## Density of states near the Fermi level, volume per atom, Fermi velocity and formation energy in crystals that contain rhodium

The density of states near the Fermi level, volume per atom, Fermi velocity and formation energy of 17 crystals that contain rhodium follow. They were calculated with VASP 6.6.1, using LDA.

| crystal | structure | DOS within 0.2 eV of the Fermi level (states/eV per atom) | volume per atom (Å³) | mean Fermi velocity (×10⁵ m/s) | formation energy (eV/atom) |
|---|---|---|---|---|---|
| CoRh | Cmmm | 1.998 | 12.16 | 2.766 | 0.313 |
| CuRh | Cmmm | 1.200 | 12.51 | 3.631 | 0.175 |
| CuRh | WC type | 1.379 | 12.39 | 2.675 | 0.116 |
| CoRh | R-3m | 1.576 | 11.77 | 3.789 | 0.102 |
| CoCuRhIr | P3m1 | 1.112 | 12.38 | 3.005 | 0.084 |
| CoRh | Pmmn | 1.424 | 11.81 | 2.703 | 0.083 |
| TaRhW2 | P4/mmm | 1.004 | 15.49 | 4.313 | 0.027 |
| PtRh3 | I4/mmm | 1.408 | 13.62 | 4.240 | -0.018 |
| AlCuRh | half-Heusler | 0.433 | 14.44 | 5.906 | -0.095 |
| TaRhRu2 | P4/mmm | 0.928 | 14.05 | 4.848 | -0.327 |
| FeCoRhSi | F-43m | 1.488 | 11.44 | 1.861 | -0.344 |
| RhSn2 | fluorite | 0.374 | 20.62 | 8.593 | -0.462 |
| TaAl2Rh | P4/mmm | 0.515 | 14.70 | 5.031 | -0.467 |
| Al2CuRh | P4/mmm | 0.285 | 12.75 | 7.295 | -0.670 |
| ZrRh3 | Cu3Au type | 0.865 | 14.60 | 4.479 | -0.706 |
| Al2RhRu | P4/mmm | 0.393 | 12.88 | 5.933 | -0.921 |
| Al2PtRh | P4/mmm | 0.391 | 13.50 | 5.988 | -1.028 |

The Fermi velocity and the volume per atom tend to rise together. A higher Fermi velocity usually comes with a larger volume per atom. An exception: Al2CuRh has a higher Fermi velocity than TaRhW2 (7.295 ×10⁵ m/s against 4.313 ×10⁵ m/s). Its volume per atom is smaller all the same (12.75 Å³ against 15.49 Å³). RhSn2 has the largest volume per atom in the table, 20.62 Å³. FeCoRhSi has the smallest volume per atom, 11.44 Å³. Crystals that contain cobalt: 5 entries, mean volume per atom 11.91 Å³. All others: mean volume per atom 14.30 Å³.